The table lists the volume per atom and transverse speed of sound of 10 crystals that contain aluminium. All values come from calculations with PBE in VASP.

```
crystal              volume per atom (Å³)  transverse speed of sound (km/s)
Al2Ga2SbAs2P (Cm)                   24.47                             3.007
ScAlGaN3 (Imm2)                     10.00                             4.886
Al3SbAs2 (Imm2)                     25.62                             3.050
Al3Ni2Rh (P-3m1)                    12.69                             2.766
AlInSbAs (Pm)                       29.73                             2.338
AlGa2In2P5 (R3m)                    23.02                             3.169
CaAl2 (cubic Laves)                 21.44                             4.184
AlN (rock salt)                      8.42                             7.297
ScAl2 (cubic Laves)                 18.20                             4.792
Al2GaAsP2 (Imm2)                    21.73                             3.701
```

At 29.73 Å³, the volume per atom of AlInSbAs is the largest in the table. The smallest volume per atom belongs to AlN, with 8.42 Å³. Crystals with a larger volume per atom tend to have a lower transverse speed of sound, though not in every case. AlGa2In2P5 runs against this trend. Its volume per atom is larger than that of Al3Ni2Rh (23.02 Å³ against 12.69 Å³), yet its transverse speed of sound is higher (3.169 km/s against 2.766 km/s). Among the crystals that contain antimony, 3 in number, the volume per atom averages 26.61 Å³. Among the rest it averages 16.50 Å³.